**Exercise: comparing Debye temperature and elastic constant C12 across crystals that contain cadmium**

The values in the table are not measured but calculated: Debye temperature and elastic constant C12 for 15 crystals that contain cadmium, obtained with PET-OMat-S in UPET. The mean atomic mass in the table is simply derived from the formula of each crystal.

```
crystal             elastic Debye temperature (K)  C12 (GPa)  mean atomic mass (u)
MgCdO2 (P4/mmm)                            478.18      76.88                  42.2
Cd2Fe3Co3C2 (P4mm)                         449.73     112.56                  59.3
Cd2Fe3Ni3C2 (P4mm)                         416.83     117.91                  59.2
CdNi3C (Pm-3m)                             393.55     124.18                  60.1
ZnCdO2 (R3m)                               298.67      74.90                  52.4
LiInCdNi (F-43m)                           289.53      60.10                  73.2
ErYZnCd (F-43m)                            221.27      43.67                 108.5
Cd2HgS3 (P3m1)                             202.26      39.89                  86.9
CdNiTe2 (R-3m)                             199.29      30.15                 106.6
ZnCdHgSe3 (P3m1)                           187.55      32.09                 102.5
Cd4TeSeS2 (P3m1)                           185.94      36.36                  90.0
Zn2CdHgTe4 (I-4)                           175.72      31.28                 119.3
MgCd4Te4Se (R3m)                           162.62      27.52                 106.3
CrCdSe2 (R3m)                              133.30      43.95                  80.6
Mg2CdBi2 (P-3m1)                            97.47      41.82                 115.8
```

- Looking down the Debye temperature column, the largest value belongs to MgCdO2 (478.18 K) and the smallest to Mg2CdBi2 (97.47 K).
- If we order the crystals by mean atomic mass, the Debye temperature mostly falls along the list.
- Not every pair follows this. Although ErYZnCd has a higher mean atomic mass than CrCdSe2 (108.5 u against 80.6 u), its Debye temperature is higher (221.27 K against 133.30 K).
- If we separate the 3 crystals that contain carbon from the rest, the mean Debye temperature is 420.04 K for the first group and 219.32 K for the second.